This table covers 10 point defects in crystals that contain aluminium. It shows distance to the site's neighbours and change in volume per atom. These were computed with PET-OMat-S+D3(BJ), using UPET.

```
crystal      crystal structure                                              defect  mean distance to neighbours (Å)  change in volume (%)
Al2O3                     C2/m                                              25% Si                            1.755                  -0.7
AlN                   wurtzite                                             4.17% C                            1.907                   1.0
GaAlN2                    P3m1                                            8.33% Zn                            2.025                   0.8
AlB3P4                   P-4m2                                              25% Se                            2.120                   5.1
AlGaSbAs                  P3m1                                               25% O                            2.297                  -3.7
Al2Ga3InAs6               P3m1                          Ge-doped, cell of 48 atoms                            2.499                   0.3
AlInP2                     R3m  7.14% Ge, −2.4% biaxial strain in the (0001) plane                            2.502                   1.0
ScAlP2                    P3m1                                            5.56% Si                            2.550                   0.2
Mn4Al11                    P-1                          Co-doped, cell of 30 atoms                            2.585                  -0.3
Al2SbAs                     Cm                                            4.17% Ge                            2.602                   0.0
```

Change in volume per atom does not tell us much about distance to the site's neighbours here. There is no clear pattern. Al2SbAs with 4.17% Ge has the largest distance to the site's neighbours, at 2.602 Å. Al2O3 with 25% Si has the smallest, at 1.755 Å.